**Results for single layers: density of states near the Fermi level and work function**

The table lists the density of states near the Fermi level and work function of 13 single layers. All values were calculated with PBE in CP2K 2026.2.

| crystal | DOS within 0.2 eV of the Fermi level (states/eV per atom) | work function (eV) |
|---|---|---|
| Ta4ReS10 | 0.459 | 5.7 |
| Nb2CO2 | 0.203 | 5.9 |
| YCI | 0.299 | 4.5 |
| MoSnS4 | 0.397 | 6.1 |
| MgCuO2 | 0.403 | 5.1 |
| Sc4CCl4O | 0.319 | 4.5 |
| LaI2 | 0.329 | 4.0 |
| ScNbTe2Se2 | 0.357 | 5.0 |
| NbSn3S8 | 0.347 | 6.0 |
| Nb2PdSe2S4 | 0.170 | 5.6 |
| Au2Te2S | 0.598 | 4.7 |
| In2GeTe4 | 0.191 | 5.2 |
| TaNbTe2Se2 | 0.780 | 5.1 |

The density of states near the Fermi level is highest for TaNbTe2Se2 and lowest for Nb2PdSe2S4. The values are 0.780 states/eV per atom and 0.170 states/eV per atom. Here the density of states near the Fermi level does not follow the work function in any clear pattern. 4 crystals in the table contain tellurium. Their mean density of states near the Fermi level is 0.481 states/eV per atom. The others average 0.325 states/eV per atom.